Crystals that contain germanium compared by density of states near the Fermi level, formation energy and volume per atom

Below are density of states near the Fermi level, formation energy and volume per atom of 15 crystals that contain germanium. None of the values is measured. They were computed in VASP with r2SCAN. The mean atomic mass is not a calculated result. It follows from the formula.

| crystal | structure | DOS within 0.2 eV of the Fermi level (states/eV per atom) | formation energy (eV/atom) | volume per atom (Å³) | mean atomic mass (u) |
|---|---|---|---|---|---|
| BaGeO3 | cubic perovskite | 0.14 | -2.3580 | 12.052 | 51.6 |
| Ni2SiGe | Pmc2_1 | 0.28 | -0.3587 | 12.596 | 54.5 |
| Si3Ge2PbC2 | Cmm2 | 0.26 | 0.4540 | 16.857 | 57.6 |
| Ti3Ge3SnC | Cm | 0.52 | -0.1034 | 16.660 | 61.5 |
| NiRuSiGe | P2_1 | 0.20 | -0.4091 | 12.705 | 65.1 |
| Ni3PtSi3Ge | Pm | 0.28 | -0.4704 | 13.076 | 66.0 |
| Ni3PdSiGe3 | Pm | 0.29 | -0.3339 | 13.685 | 66.1 |
| Pd4Si3Ge2 | Amm2 | 0.33 | -0.1292 | 15.799 | 72.8 |
| NbW2Si5Ge | Cm | 0.25 | -0.2901 | 14.062 | 74.8 |
| NiPdGe2 | P2_1/m | 0.33 | -0.3385 | 14.753 | 77.6 |
| Zr2Ge3Sn2C | R3m | 0.33 | 0.1713 | 24.822 | 81.2 |
| NbWSiGe | Pmm2 | 0.49 | -0.0782 | 15.893 | 94.4 |
| Ta3Ge2PbC2 | Cmm2 | 0.58 | 0.4349 | 19.942 | 114.9 |
| TaPdGe | P4/nmm | 0.62 | -0.1992 | 16.865 | 120.0 |
| Hf3Ge2 | P4/mbm | 0.59 | -0.7639 | 18.655 | 136.1 |

The density of states near the Fermi level and the volume per atom tend to rise together. Crystals with a higher density of states near the Fermi level mostly have a larger volume per atom. Compare NiPdGe2 with Si3Ge2PbC2. The density of states near the Fermi level of NiPdGe2 is higher, at 0.33 states/eV per atom against 0.26 states/eV per atom. The volume per atom of NiPdGe2 is smaller, at 14.753 Å³ against 16.857 Å³. This breaks the trend. No crystal here exceeds Zr2Ge3Sn2C in volume per atom, at 24.822 Å³. None falls below BaGeO3, at 12.052 Å³. A mean volume per atom of 19.570 Å³ holds for the 4 crystals that contain carbon. The remaining ones average 14.558 Å³.